### Table of work function and surface energy for films with (110) faces

For 7 films with (110) faces, work function and surface energy were computed with rev-vdW-DF2, using CP2K, and are collected below.

```
crystal       crystal structure    film  work function (eV)  surface energy (J/m²)
Ti2AlCu(110)               Pmmm   4.6 Å                4.58                  1.883
W(110)                      bcc   8.9 Å                5.09                  3.648
InP(110)              rock salt   3.9 Å                4.93                  0.653
CaHg(110)             CsCl type  15.8 Å                3.31                  0.703
HfPdBi(110)                I4mm   9.6 Å                4.17                  1.173
HfTiN2(110)              P4/mmm   8.8 Å                2.55                  1.768
Hf2CN(110)               P4/mmm   6.8 Å                3.15                  2.003
```

The highest surface energy in the table belongs to W(110) (3.648 J/m²), the lowest surface energy to InP(110) (0.653 J/m²). No clear relation between surface energy and work function shows up in this table.